For 10 crystals of space group P1 that contain nitrogen, the lattice parameter b and volume per atom were calculated with GFN1-xTB, using tblite 0.8.0. The results are given in the table below.

```
crystal        b (Å)  volume per atom (Å³)
B4AsPN2         5.14                 10.21
Si4GeSnN8       5.86                 11.11
ZrSi4GeN8       5.89                 11.19
HfSi4GeN8       5.93                 11.28
Si9Ge3N16       8.09                 11.79
HfSi4PbN8       6.03                 12.08
AlGaB10As2N10   6.68                 12.40
Y2Ga9InN12      6.55                 12.75
YGa9In2N12      6.70                 13.39
In5AsP3N        7.09                 24.59
```

The lattice parameter b and the volume per atom mostly move in the same direction. A crystal with a larger lattice parameter b usually also has a larger volume per atom. One exception: Si9Ge3N16 has a larger lattice parameter b than Y2Ga9InN12 (8.09 Å against 6.55 Å), while the volume per atom of Si9Ge3N16 is smaller (11.79 Å³ against 12.75 Å³).